Using VASP at the PBEsol level, we computed the density of states near the Fermi level, surface energy and work function of 9 films with (10-10) faces that contain zinc. The table collects these results.

```json
[
  {"crystal": "ZnCoTe2(10-10)", "crystal structure": "P-3m1", "film": "3.6 Å", "DOS within 0.2 eV of the Fermi level (states/eV per atom)": 1.17, "surface energy (J/m²)": 0.58, "work function (eV)": 4.362},
  {"crystal": "LaZnNi(10-10)", "crystal structure": "P-62m", "film": "6.2 Å", "DOS within 0.2 eV of the Fermi level (states/eV per atom)": 0.91, "surface energy (J/m²)": 1.30, "work function (eV)": 2.759},
  {"crystal": "LaZnPd2(10-10)", "crystal structure": "P6_3/mmc", "film": "7.6 Å", "DOS within 0.2 eV of the Fermi level (states/eV per atom)": 0.57, "surface energy (J/m²)": 1.59, "work function (eV)": 3.354},
  {"crystal": "ZnNiTe2(10-10)", "crystal structure": "P-3m1", "film": "7.3 Å", "DOS within 0.2 eV of the Fermi level (states/eV per atom)": 0.47, "surface energy (J/m²)": 0.37, "work function (eV)": 4.730},
  {"crystal": "ZnNiSn2(10-10)", "crystal structure": "P-3m1", "film": "14.4 Å", "DOS within 0.2 eV of the Fermi level (states/eV per atom)": 0.44, "surface energy (J/m²)": 0.96, "work function (eV)": 4.393},
  {"crystal": "ZnAl2(10-10)", "crystal structure": "CdI2 type", "film": "9.7 Å", "DOS within 0.2 eV of the Fermi level (states/eV per atom)": 0.37, "surface energy (J/m²)": 1.01, "work function (eV)": 4.174},
  {"crystal": "MgZn2(10-10)", "crystal structure": "P6_3/mmc", "film": "13.4 Å", "DOS within 0.2 eV of the Fermi level (states/eV per atom)": 0.33, "surface energy (J/m²)": 0.91, "work function (eV)": 3.958},
  {"crystal": "Mn2ZnO6(10-10)", "crystal structure": "P-31m", "film": "12.4 Å", "DOS within 0.2 eV of the Fermi level (states/eV per atom)": 0.30, "surface energy (J/m²)": 0.38, "work function (eV)": 7.018},
  {"crystal": "ZnAu(10-10)", "crystal structure": "NiAs type", "film": "6.8 Å", "DOS within 0.2 eV of the Fermi level (states/eV per atom)": 0.29, "surface energy (J/m²)": 0.74, "work function (eV)": 4.228}
]
```

No crystal in the table exceeds Mn2ZnO6(10-10) in work function (7.018 eV), and none falls below LaZnNi(10-10) (2.759 eV). Crystals with a larger work function mostly have a lower surface energy, although this is a tendency rather than a strict rule. ZnNiSn2(10-10) and ZnAu(10-10) go against this. The work function is larger for ZnNiSn2(10-10) (4.393 eV) than for ZnAu(10-10) (4.228 eV), whereas the surface energy of ZnNiSn2(10-10), 0.96 J/m², is higher than that of ZnAu(10-10), 0.74 J/m².